Calculated density and lattice parameter a of crystals of the CdI2 type

In the table, 9 crystals of the CdI2 type appear with their density and lattice parameter a. Each value was calculated with SCAN+rVV10 in VASP.

```
crystal  density (g/cm³)  a (Å)
CoCl2               3.52  3.528
SnS2                4.39  3.661
NiO2                5.16  2.773
CrTe2               6.60  3.812
VTe2                6.64  3.690
PdO2                6.90  3.048
Te2C                7.11  3.322
PtS2                7.59  3.530
PtO2               11.11  3.117
```

The density was highest for PtO2 and lowest for CoCl2, with values of 11.11 g/cm³ and 3.52 g/cm³. Sorting the crystals by lattice parameter a left their density values in no recognisable order.